Worked example: lattice parameter a and net spin moment per atom of crystals of space group P3m1

The lattice parameter a and net spin moment per atom of 12 crystals of space group P3m1 were calculated with rVV10 in VASP 6.6.1, and the results are collected in the following table.

```
crystal,a (Å),net moment per atom (μB)
ReSnSeS3,3.630,0.146
ReWTe2Se2,3.520,0.117
Ti2CrSe2S4,3.469,0.238
Ti2MnSe2S4,3.467,0.328
Re2TeSeS2,3.398,0.073
V3WTe4S4,3.383,0.232
Ti3VSe2S6,3.376,0.071
VMoSe3S,3.330,0.156
Re2TeS3,3.321,0.070
ReMoSe3S,3.310,0.030
VW3Se2S6,3.251,0.071
TiSi3SnC3,3.123,0.038
```

As a rule, though not without exceptions, a larger net spin moment per atom goes together with a larger lattice parameter a in this table. One exception is Ti2MnSe2S4 compared with ReSnSeS3. Its net spin moment per atom of 0.328 μB exceeds the 0.146 μB of ReSnSeS3, while its lattice parameter a of 3.467 Å is smaller than the 3.630 Å of ReSnSeS3.

The same kind of reversal occurs for V3WTe4S4 relative to ReWTe2Se2. Here V3WTe4S4 is the crystal with the larger net spin moment per atom, 0.232 μB as opposed to 0.117 μB, while its lattice parameter a turns out to be smaller than that of ReWTe2Se2 (3.383 Å against 3.520 Å). Of all the crystals in the table, Ti2MnSe2S4 has the largest net spin moment per atom, 0.328 μB, and ReMoSe3S the smallest, 0.030 μB.